Mean nearest-neighbour distance, bulk modulus, shear modulus and density of crystals of 5 elements

The table lists the mean nearest-neighbour distance, bulk modulus, shear modulus and density of 9 crystals of 5 elements, calculated with PET-MAD-S 1.6 in UPET.

| crystal | mean nearest-neighbour distance (Å) | bulk modulus (GPa) | shear modulus (GPa) | density (g/cm³) |
|---|---|---|---|---|
| Mg2Zn2TeSeS2 (P1) | 2.432 | 54.53 | 21.49 | 3.9 |
| MgAlInTe2S2 (C2) | 2.435 | 32.76 | 17.24 | 4.0 |
| Mg3Cd3Te2SeS3 (P31m) | 2.543 | 47.72 | 16.16 | 4.2 |
| Al2Ga3InAs4P2 (Pm) | 2.418 | 66.88 | 39.67 | 4.5 |
| Zn2AlAgSe3S (Cm) | 2.371 | 60.22 | 23.38 | 4.9 |
| GaIn2Cu3Se3S3 (P31m) | 2.370 | 64.35 | 21.52 | 5.1 |
| Ga6SbAs3PN (Cm) | 2.299 | 71.57 | 41.84 | 5.3 |
| GaIn5Sb3AsP2 (Pm) | 2.614 | 51.81 | 24.83 | 5.4 |
| TaNbVCN2 (Amm2) | 2.072 | 259.00 | 148.10 | 9.3 |

Crystals with a higher density mostly have a higher shear modulus as well. Mg3Cd3Te2SeS3 and Mg2Zn2TeSeS2 run counter to this tendency. The density of Mg3Cd3Te2SeS3 (4.2 g/cm³) exceeds that of Mg2Zn2TeSeS2 (3.9 g/cm³), whereas the shear modulus of Mg3Cd3Te2SeS3 (16.16 GPa) is lower than that of Mg2Zn2TeSeS2 (21.49 GPa).

Of all entries, TaNbVCN2 has the highest density (9.3 g/cm³) and Mg2Zn2TeSeS2 the lowest density (3.9 g/cm³). Averaged over the 3 crystals that contain magnesium, the density is 4.0 g/cm³. For the rest it is 5.8 g/cm³.